The table below lists the density, mean nearest-neighbour distance, minimum optical phonon frequency and shear modulus of 13 crystals that contain indium, all calculated with PBEsol in GPAW.

\begin{tabular}{lrrrrr}
\hline
crystal & structure & density (g/cm³) & mean nearest-neighbour distance (Å) & min. optical phonon at Γ (cm⁻¹) & shear modulus (GPa) \\
\hline
CaIn2Te4 & I-4 & 5.38 & 2.84 & 47.56 & 6.62 \\
In3AgSb2Te2 & P-4m2 & 5.88 & 2.78 & 28.89 & 17.27 \\
GaIn2Sb3 & I-4m2 & 5.69 & 2.74 & 37.51 & 23.18 \\
GaIn2Sb3 & Imm2 & 5.70 & 2.70 & 40.03 & 23.66 \\
GaInTl2Se4 & I-42m & 7.22 & 2.69 & 19.62 & 15.15 \\
Al2InAs3 & I-4m2 & 4.44 & 2.49 & 61.32 & 34.49 \\
Al2InSbP2 & I-4m2 & 3.94 & 2.47 & 67.05 & 34.98 \\
AlInP2 & R3m & 3.71 & 2.41 & 74.91 & 38.06 \\
Cs2InAgF6 & Fm-3m & 5.46 & 2.34 & 53.23 & 13.42 \\
GaInS3 & Cc & 3.92 & 2.30 & 50.69 & 16.73 \\
Sc2InN3 & Immm & 5.89 & 2.22 & 137.10 & 129.61 \\
Sc5InN6 & P4/mmm & 5.15 & 2.22 & 103.73 & 149.36 \\
ScAlIn2N4 & P2/m & 6.65 & 2.18 & 124.64 & 119.46 \\
\hline
\end{tabular}

The shear modulus is highest for Sc5InN6 and lowest for CaIn2Te4, at 149.36 GPa and 6.62 GPa respectively. A higher shear modulus tends to go with a higher minimum optical phonon frequency, although not in every case.

One exception is GaIn2Sb3 (I-4m2) against Cs2InAgF6: GaIn2Sb3 (I-4m2) has the higher shear modulus (23.18 GPa against 13.42 GPa), yet its minimum optical phonon frequency is lower, at 37.51 cm⁻¹ compared with 53.23 cm⁻¹. Averaged over the 3 entries that contain scandium, the shear modulus comes to 132.81 GPa, against 22.36 GPa for the remaining crystals.